The table lists the distance to the site's neighbours and change in volume per atom of 10 point defects in crystals that contain sodium. All values come from calculations with PET-OMat-S in UPET.

```json
[
  {"crystal": "KNaSe", "crystal structure": "half-Heusler", "defect": "25% Sr", "mean distance to neighbours (Å)": 3.0143, "change in volume (%)": 2.8},
  {"crystal": "Na2LiGaAs2", "crystal structure": "Cmce", "defect": "Si-doped, cell of 24 atoms", "mean distance to neighbours (Å)": 2.6072, "change in volume (%)": 0.2},
  {"crystal": "NaLiAg2O2", "crystal structure": "C2/c", "defect": "Pb-doped, cell of 24 atoms", "mean distance to neighbours (Å)": 2.4539, "change in volume (%)": 6.7},
  {"crystal": "Na5MnO4", "crystal structure": "Pmn2_1", "defect": "12.5% N", "mean distance to neighbours (Å)": 1.7503, "change in volume (%)": 0.6},
  {"crystal": "Na2Te", "crystal structure": "Pnma", "defect": "P-doped, cell of 24 atoms", "mean distance to neighbours (Å)": 3.0613, "change in volume (%)": -2.7},
  {"crystal": "Na2TaNbO6", "crystal structure": "R3", "defect": "Mn-doped, cell of 30 atoms", "mean distance to neighbours (Å)": 2.2982, "change in volume (%)": -0.9},
  {"crystal": "NaHO", "crystal structure": "P2_1/m", "defect": "12.5% F, +0.75% biaxial strain in the (010) plane", "mean distance to neighbours (Å)": 1.6545, "change in volume (%)": -0.4},
  {"crystal": "Na3BiO4", "crystal structure": "Cmmm", "defect": "25% N, −0.8% biaxial strain in the (001) plane", "mean distance to neighbours (Å)": 2.3940, "change in volume (%)": 0.7},
  {"crystal": "NaInF4", "crystal structure": "R-3m", "defect": "Cd-doped, cell of 24 atoms", "mean distance to neighbours (Å)": 2.3224, "change in volume (%)": 0.4},
  {"crystal": "K2NaAlF6", "crystal structure": "Fm-3m", "defect": "Hg-doped, cell of 40 atoms", "mean distance to neighbours (Å)": 2.2132, "change in volume (%)": 7.2}
]
```

At 7.2 %, the change in volume per atom of Hg-doped K2NaAlF6 is the largest in the table. The smallest change in volume per atom belongs to P-doped Na2Te, with −2.7 %. The table reveals no clear link between the distance to the site's neighbours and the change in volume per atom.